### Crystals that contain phosphorus compared by mean nearest-neighbour distances

For 13 crystals that contain phosphorus, the mean nearest-neighbour distances below were calculated with rev-vdW-DF2 in VASP. The column for mean atomic mass is derived from the formula alone.

```
crystal        structure  mean atomic mass (u)  mean nearest-neighbour distance (Å)
GaPN2              P-62m                 32.18                               1.7486
AlPN2               P3m1                 21.49                               1.8256
Ni2As3P2F3            Cm                 46.11                               2.0015
Ga2PN              P-3m1                 46.11                               2.3030
Mn2As3P2Br2Cl         Cm                 59.18                               2.4525
Cr2PIBr2            Pmm2                 70.28                               2.4918
Ga3Sb3As4P2           Cm                 78.01                               2.5065
NiPTe3              C2/m                 94.49                               2.5165
Al2Ga2Sb3P          Cmm2                 73.71                               2.5255
TaNb3P4               C2                 72.95                               2.5375
TaInPI              P3m1                113.41                               2.6170
AlInPBr             P4mm                 63.17                               2.7356
GeBi2P2I2           R-3m                115.19                               2.9265
```

The mean nearest-neighbour distance ranges from 1.7486 Å for GaPN2 to 2.9265 Å for GeBi2P2I2. Mean nearest-neighbour distance and mean atomic mass mostly rise together here. AlInPBr runs against this: its mean nearest-neighbour distance is larger than that of Ga3Sb3As4P2 (2.7356 Å against 2.5065 Å), but its mean atomic mass is lower (63.17 u against 78.01 u). Another pair runs against the tendency: TaNb3P4 has the larger mean nearest-neighbour distance (2.5375 Å, against 2.5165 Å for NiPTe3) but the lower mean atomic mass (72.95 u, against 94.49 u).